The table below lists the elastic constant C12, Poisson's ratio and longitudinal speed of sound of 13 crystals that contain niobium, as calculated with AM05 in SIESTA.

| crystal | structure | C12 (GPa) | Poisson's ratio | longitudinal speed of sound (km/s) |
|---|---|---|---|---|
| NbN | rock salt | 146.96 | 0.3191 | 7.85 |
| NbNiSi | half-Heusler | 141.33 | 0.3186 | 6.65 |
| BaSr2Nb3O9 | P-3m1 | 116.12 | 0.2813 | 7.15 |
| NbAs | I4_1md | 149.22 | 0.2714 | 6.15 |
| NbP | I4_1md | 168.85 | 0.2659 | 7.34 |
| BaNbO3 | cubic perovskite | 95.71 | 0.2641 | 6.85 |
| LiNbO3 | R3c | 49.09 | 0.2500 | 6.42 |
| NbO | Pm-3m | 101.80 | 0.2477 | 8.06 |
| TaNbC2 | P4/mmm | 258.14 | 0.2399 | 7.42 |
| NbCu3Se4 | P-43m | 15.02 | 0.2370 | 3.43 |
| NbCu3S4 | P-43m | 12.62 | 0.2356 | 4.32 |
| NbCu3Te4 | P-43m | 16.92 | 0.2145 | 3.10 |
| NbN | I4_1md | 159.91 | 0.2042 | 9.05 |

A tendency is apparent: where the longitudinal speed of sound is higher, the elastic constant C12 is usually higher as well. This does not hold for NbO and NbAs. The longitudinal speed of sound is 8.06 km/s for NbO and 6.15 km/s for NbAs, whereas the elastic constant C12 is 101.80 GPa for NbO and 149.22 GPa for NbAs, so that the elastic constant C12 of NbO is lower. At 258.14 GPa, the elastic constant C12 of TaNbC2 is the highest in this set. That of NbCu3S4, at 12.62 GPa, is the lowest. For the 3 crystals in the table that contain copper, the mean elastic constant C12 amounts to 14.85 GPa. The remaining crystals average 138.71 GPa.